For 15 sheets that contain tellurium, band gap, electron affinity and ionisation energy were calculated with VASP at the HSE06 level, and the results are collected below. Relaxation of the structures had been done with rev-vdW-DF2 before this step.

| crystal | form | band gap (eV) | electron affinity (eV) | ionisation energy (eV) |
|---|---|---|---|---|
| ZnBi2Te4 | 2 layers | 0.7 | 4.3 | 5.0 |
| GeBi2Te4 | 2 layers | 1.0 | 4.2 | 5.2 |
| FeTe2C2N2 | single layer | 2.3 | 2.7 | 5.0 |
| Sb2Te2Se | 2 layers | 0.5 | 4.6 | 5.1 |
| Ge4Te2SeS | 2 layers | 1.0 | 3.6 | 4.7 |
| MoTe2 | turned 180°, Te over Te | 1.6 | 3.6 | 5.2 |
| WTe2 | 3 layers | 1.4 | 3.6 | 4.9 |
| PbSb2Te4 | 2 layers | 0.6 | 4.3 | 5.0 |
| WMoTe4 | 2 layers | 1.4 | 3.6 | 5.0 |
| VTe2 | single layer | 0.6 | 4.6 | 5.2 |
| GeSb2Te4 | 2 layers | 0.6 | 4.1 | 4.8 |
| PbBi2Te4 | parallel, Te over Bi | 1.1 | 4.3 | 5.4 |
| Sb4Te3Se3 | 2 layers | 0.6 | 4.6 | 5.1 |
| SnSb2Te4 | single layer | 0.8 | 4.2 | 5.0 |
| Sn2TeSe | single layer | 0.7 | 3.5 | 4.2 |

As a rule, a larger electron affinity goes along with a smaller band gap in this table. The trend does not hold for PbBi2Te4 and Sn2TeSe. Although PbBi2Te4 has the larger electron affinity (4.3 eV against 3.5 eV), its band gap is larger: 1.1 eV against 0.7 eV. In the comparison of ZnBi2Te4 with GeSb2Te4, we found a further exception. Here ZnBi2Te4 has the larger electron affinity (4.3 eV versus 4.1 eV for GeSb2Te4), and still its band gap is larger (0.7 eV versus 0.6 eV).